## Net spin moment per atom and density of states near the Fermi level of films that contain manganese

The table lists net spin moment per atom and density of states near the Fermi level for 9 films that contain manganese. We compute every value with r2SCAN, running the unnamed code. We take the crystal structures as relaxed beforehand with LDA, and compute everything here on top of them.

| crystal | crystal structure | film | net moment per atom (μB) | DOS within 0.2 eV of the Fermi level (states/eV per atom) |
|---|---|---|---|---|
| MnZnS2(110) | – | 7 Å, Mn at the surface | 1.23 | 0.117 |
| CaMn2AsP(11-20) | P3m1 | 7.5 Å | 1.17 | 0.578 |
| Mn2SeO3(100) | – | 9 Å, Se at the surface | 1.04 | 0.296 |
| Mn2SO3(100) | – | 9 Å, S at the surface | 1.00 | 0.132 |
| NbMnGe(10-10) | P-62m | 11.0 Å | 0.75 | 0.619 |
| MnMoN2(11-20) | P6_3/mmc | 4.2 Å | 0.45 | 0.611 |
| Mg2MnZn3S6(110) | – | 7 Å, Mg at the surface | 0.41 | 0.051 |
| MnZn3Sn2S6(110) | – | 7 Å, Sn at the surface | 0.39 | 0.104 |
| MnRhP4(110) | P2/m | 9.7 Å | 0.17 | 0.341 |

Of all these crystals, MnRhP4(110) shows the smallest net spin moment per atom at 0.17 μB, while MnZnS2(110) reaches 1.23 μB, the largest net spin moment per atom here. We find no clear link between net spin moment per atom and density of states near the Fermi level across this table.